# Crystals that contain oxygen: mean nearest-neighbour distance, Debye temperature, shear modulus and longitudinal speed of sound

For 9 crystals that contain oxygen, the mean nearest-neighbour distance, Debye temperature, shear modulus and longitudinal speed of sound below were calculated with PBE in Quantum ESPRESSO.

<table>
<tr><th>crystal</th><th>mean nearest-neighbour distance (Å)</th><th>elastic Debye temperature (K)</th><th>shear modulus (GPa)</th><th>longitudinal speed of sound (km/s)</th></tr>
<tr><td>CaCdH2Cl2O2 (P3m1)</td><td>1.770</td><td>254.9</td><td>12</td><td>3.82</td></tr>
<tr><td>LiCdPO4 (I-4)</td><td>1.715</td><td>333.4</td><td>21</td><td>4.81</td></tr>
<tr><td>Zn4SiSnO8 (F-43m)</td><td>1.899</td><td>392.3</td><td>39</td><td>6.05</td></tr>
<tr><td>TiCd2SnO6 (R3)</td><td>2.041</td><td>371.4</td><td>42</td><td>5.55</td></tr>
<tr><td>Ge2N2O (Cmc2_1)</td><td>1.806</td><td>499.2</td><td>60</td><td>6.04</td></tr>
<tr><td>SiCO4 (F-43m)</td><td>1.413</td><td>800.7</td><td>70</td><td>11.31</td></tr>
<tr><td>PbTiO3 (cubic perovskite)</td><td>2.146</td><td>480.1</td><td>91</td><td>6.03</td></tr>
<tr><td>SrTi2PbO6 (Fm-3m)</td><td>2.140</td><td>559.7</td><td>100</td><td>6.84</td></tr>
<tr><td>KNaNbSbO6 (F-43m)</td><td>2.158</td><td>667.1</td><td>109</td><td>7.97</td></tr>
</table>

Where the mean nearest-neighbour distance is larger, the shear modulus tends to be higher as well. The tendency does not hold for Zn4SiSnO8 against SiCO4. With a mean nearest-neighbour distance of 1.899 Å against 1.413 Å, Zn4SiSnO8 still has a shear modulus of 39 GPa, which is lower than the 70 GPa of SiCO4. At 2.158 Å, the mean nearest-neighbour distance of KNaNbSbO6 is the largest. At 1.413 Å, that of SiCO4 is the smallest.